Ionisation energy, band gap and electron affinity of films that contain selenium

The table below lists the ionisation energy, band gap and electron affinity of 17 films that contain selenium, calculated with HSE06 in VASP. The starting point for these calculations was a set of structures already relaxed with PBE.

```
crystal             crystal structure                    film  ionisation energy (eV)  band gap (eV)  electron affinity (eV)
SnPb2Te2Se(10-10)               P-3m1                  15.7 Å                    4.71          0.884                   3.826
Hg2SeS(10-10)                  P6_3mc                   7.5 Å                    5.99          1.115                   4.876
Ge2SnTe2Se(11-20)                P3m1                   8.5 Å                    5.09          1.117                   3.971
Ge5Te3SeS(010)                     Cm                   6.2 Å                    5.28          1.121                   4.161
Pb3TeSeS(11-20)                  P3m1                   6.6 Å                    4.97          1.176                   3.795
GeSn2Te2Se(11-20)                P3m1                   4.3 Å                    5.12          1.389                   3.729
Sn3Te2Se(11-20)                 P-3m1                   4.5 Å                    5.05          1.472                   3.581
PbSe(110)                   rock salt                   8.8 Å                    5.15          1.765                   3.384
ZnCdHgSe3(11-20)                 P3m1                   8.6 Å                    6.18          1.922                   4.259
Li2Ga2TeSe3(11-20)                  –  8 Å, Te at the surface                    6.27          2.129                   4.145
Hg2TeSe(11-20)                   P3m1                   4.6 Å                    5.85          2.164                   3.690
ZnHgSeS(11-20)                   P3m1                   8.3 Å                    6.47          2.239                   4.230
CdHgTeSe(11-20)                   R3m                   4.6 Å                    5.89          2.311                   3.580
CdSe(110)                 zinc blende                   6.6 Å                    6.23          2.344                   3.884
SrMgTeSe(11-20)                   R3m                   4.3 Å                    5.28          2.857                   2.419
ZnSe(110)                 zinc blende                   8.1 Å                    6.38          2.897                   3.485
Mg4TeSe3(11-20)                   R3m                   6.5 Å                    6.25          3.142                   3.107
```

We can see a general tendency here: where the ionisation energy is higher, the band gap is mostly larger as well. Looking closely, Hg2SeS(10-10) and Sn3Te2Se(11-20) do not fit the pattern. The ionisation energy is 5.99 eV for Hg2SeS(10-10) and 5.05 eV for Sn3Te2Se(11-20), while the band gap is 1.115 eV for Hg2SeS(10-10) and 1.472 eV for Sn3Te2Se(11-20), so the band gap of Hg2SeS(10-10) is smaller. Although the ionisation energy of Li2Ga2TeSe3(11-20), 6.27 eV, is close to that of Mg4TeSe3(11-20), 6.25 eV, the band gap of the two is clearly different: 2.129 eV against 3.142 eV. The band gap is largest for Mg4TeSe3(11-20), where it reaches 3.142 eV, and smallest for SnPb2Te2Se(10-10), where it comes to 0.884 eV. Averaging over the 4 crystals that contain tin, we obtain a band gap of 1.216 eV, whereas the rest of the table gives 2.091 eV.